This table holds density and maximum zone-centre phonon frequency without LO shift for 10 crystals of space group P4/mmm. The calculations used SevenNet-0 as implemented in SevenNet.

```
crystal     density (g/cm³)  max. phonon at Γ, no LO shift (cm⁻¹)
Sr2MgPdO4             4.231                                 758.2
TiAl2Ag               5.245                                 278.5
CdSnSe2               6.306                                  91.0
TiAlCo2               6.438                                 322.3
HfSn3O6               7.449                                 738.8
CsLaPb2O6             8.041                                 533.7
NbRuPb2O6             8.730                                 618.3
Ba2Hf3PbO9            8.758                                 736.6
TaCo2Cu              12.208                                 223.2
Al2PtIr              12.881                                 388.3
```

In density, Sr2MgPdO4 sits at the bottom with 4.231 g/cm³. Al2PtIr sits at the top with 12.881 g/cm³. In this set, the density does not follow the maximum zone-centre phonon frequency without LO shift in any clear way.